Calculated Poisson's ratio, volume per atom and shear modulus of crystals of four elements

The following table holds calculated Poisson's ratio, volume per atom and shear modulus for 21 crystals of four elements. The unnamed code was used with PBEsol for all of them.

| crystal | Poisson's ratio | volume per atom (Å³) | shear modulus (GPa) |
|---|---|---|---|
| K2Na2I2O (I4/mmm) | 0.3033 | 30.244 | 7.97 |
| HfTiPb2O6 (P4mm) | 0.3236 | 13.369 | 49.44 |
| LuV4AgO12 (P-1) | 0.2326 | 14.633 | 22.82 |
| BaNaTa2O6 (P4/mmm) | 0.2681 | 12.923 | 109.64 |
| Ba4Zr3HfO12 (Im-3m) | 0.2475 | 14.553 | 99.87 |
| RbGe2AsBr2 (P-6m2) | 0.3004 | 27.214 | 16.60 |
| MgCr4CdSe8 (F-43m) | 0.3486 | 21.525 | 25.01 |
| Al3NiRhRu (P4mm) | 0.2612 | 12.714 | 113.05 |
| YGaInN3 (P3m1) | 0.3342 | 12.085 | 67.89 |
| Al2CuAuS4 (I-4) | 0.3807 | 19.183 | 22.85 |
| Ba2HfTiO6 (P4/mmm) | 0.2382 | 13.478 | 110.49 |
| MnFeC2O6 (R32) | 0.3449 | 9.746 | 40.70 |
| Si6GeSnO16 (C2) | -0.1133 | 15.280 | 27.80 |
| RbCeSeO (Pmm2) | 0.3351 | 30.477 | 10.59 |
| AlInBAs3 (Cm) | 0.2604 | 20.817 | 44.73 |
| HfVSn2O8 (Immm) | 0.3066 | 11.672 | 92.55 |
| MgCdHg3Se5 (Imm2) | 0.3698 | 28.136 | 14.36 |
| Ti4Co4Sb3As (P-43m) | 0.2756 | 15.864 | 85.12 |
| ZrHfSiC (P4/mmm) | 0.2542 | 15.646 | 94.63 |
| ZnCu2PbS4 (I-42m) | 0.3485 | 20.167 | 24.58 |
| AlGaSbP (P222_1) | 0.2619 | 24.272 | 37.23 |

RbCeSeO has the largest volume per atom, with 30.477 Å³. MnFeC2O6 has the smallest, with 9.746 Å³. As a rule, a higher shear modulus goes with a smaller volume per atom in this table. Compare Ba4Zr3HfO12 with MnFeC2O6. Ba4Zr3HfO12 has a shear modulus of 99.87 GPa, MnFeC2O6 one of 40.70 GPa. Still, Ba4Zr3HfO12 has a larger volume per atom, with 14.553 Å³ against 9.746 Å³. Take the 3 crystals that contain selenium. Their volumes per atom average 26.713 Å³. The remaining crystals average 16.881 Å³.